Point defects in crystals that contain silicon: distance to the site's neighbours and change in volume per atom

This table gathers calculated distance to the site's neighbours and change in volume per atom for 17 point defects in crystals that contain silicon. The calculations were done in VASP 6.6.1 with PBEsol.

| crystal | crystal structure | defect | mean distance to neighbours (Å) | change in volume (%) |
|---|---|---|---|---|
| ZnSiN2 | R3m | C-doped, −1.2% biaxial strain in the (0001) plane, cell of 28 atoms | 1.729 | 0.631 |
| SiGe2Sn | P-4m2 | 6.25% Sb | 2.720 | 1.981 |
| Ni3PdSi4 | Pm | 25% In | 2.647 | 8.574 |
| GaNi6Si | P4/mmm | 4.17% Pt | 2.519 | 1.768 |
| TiTaSi4 | P2_1/m | 12.5% Bi | 2.881 | 11.797 |
| TaSi2 | P6_222 | 5.56% Ga | 2.851 | 0.628 |
| Si2GeSnC2 | I-4m2 | As-doped, cell of 30 atoms | 1.997 | -1.684 |
| Pd6Si2Ge | P-62m | Li-doped, cell of 27 atoms | 2.780 | -0.104 |
| WSi2 | P6_222 | 5.56% N | 2.597 | -0.115 |
| TiVSi4 | P2_1/m | Cr-doped, cell of 24 atoms | 2.564 | -0.861 |
| CaSi | Cmcm | 25% Sb | 2.776 | 5.948 |
| TiPt6Si2 | P-6 | Zn-doped, cell of 27 atoms | 2.663 | -0.007 |
| Li2Si | R-3m | In-doped, cell of 24 atoms | 2.506 | 3.635 |
| VSiC2 | P3m1 | 12.5% Bi | 2.330 | 3.776 |
| Hg6Si2O7 | C2/m | Ge-doped, cell of 30 atoms | 1.756 | 1.439 |
| Si | diamond | Ga-doped, cell of 54 atoms | 2.375 | 0.223 |
| YRu2Si2 | I4/mmm | Zr-doped, cell of 25 atoms | 3.175 | -1.305 |

The largest change in volume per atom belongs to TiTaSi4 with 12.5% Bi (11.797 %). The smallest change in volume per atom belongs to As-doped Si2GeSnC2 (-1.684 %). The change in volume per atom does not follow the distance to the site's neighbours in any obvious direction for this set.